Calculated values (PBEsol+D3(BJ), Quantum ESPRESSO) of the minimum direct gaps are tabulated for 11 crystals of two elements. Geometries: relaxed earlier with PBEsol. Unlike the other columns, the mean atomic mass is fixed by the formula.

| crystal | structure | mean atomic mass (u) | minimum direct gap (eV) |
|---|---|---|---|
| CdSe | zinc blende | 95.7 | 0.445 |
| InP | zinc blende | 72.9 | 0.545 |
| CdS | zinc blende | 72.2 | 0.973 |
| InS | Pnnm | 73.4 | 1.464 |
| GaN | wurtzite | 41.9 | 1.923 |
| ZnS | zinc blende | 48.7 | 2.075 |
| AlN | wurtzite | 20.5 | 4.087 |
| Si3N4 | P6_3/m | 20.0 | 4.380 |
| SiO2 | rutile | 20.0 | 5.350 |
| SiO2 | P3_121 | 20.0 | 6.017 |
| SiO2 | I4_1/amd | 20.0 | 6.768 |

The largest minimum direct gap in the table is found for SiO2 (I4_1/amd) (6.768 eV), the smallest for CdSe (0.445 eV). A larger minimum direct gap tends to go with a lower mean atomic mass, though not in every case.

InS and InP run against this. InS has the larger minimum direct gap (1.464 eV against 0.545 eV), but its mean atomic mass, 73.4 u, is higher than the 72.9 u of InP. Averaged over the 3 crystals that contain oxygen, the minimum direct gap is 6.045 eV. Over the remaining crystals it is 1.986 eV.